### The Debye temperature, elastic constant C13 and basal-plane Drude plasma energy of crystals that contain antimony from calculation

The table that follows gives calculated values of Debye temperature, elastic constant C13 and basal-plane Drude plasma energy for 9 crystals that contain antimony. All calculations were run in VASP with PBEsol.

| crystal | structure | elastic Debye temperature (K) | C13 (GPa) | basal-plane Drude plasma energy (eV) |
|---|---|---|---|---|
| Sr2NiCuSb2 | P-6m2 | 262.00 | 29.9 | 3.879 |
| AgSbTe2 | R-3m | 189.85 | 52.0 | 3.936 |
| Zr2AlSb3 | P-4m2 | 364.45 | 56.8 | 4.344 |
| Zr2GaSb3 | P-4m2 | 355.11 | 57.0 | 4.496 |
| InAuPdSb | P3m1 | 203.81 | 84.2 | 6.334 |
| NiSb | NiAs type | 328.05 | 89.8 | 6.591 |
| AgPdSnSb | P3m1 | 208.38 | 60.2 | 6.830 |
| PdSb | NiAs type | 238.32 | 91.8 | 6.844 |
| Al2SbP | R-3m | 304.67 | 59.0 | 6.983 |

Crystals with a higher elastic constant C13 tend to have a higher basal-plane Drude plasma energy as well. A comparison of NiSb with Al2SbP runs the other way. With 89.8 GPa against 59.0 GPa, the elastic constant C13 of NiSb is higher, while its basal-plane Drude plasma energy, 6.591 eV against 6.983 eV, is lower.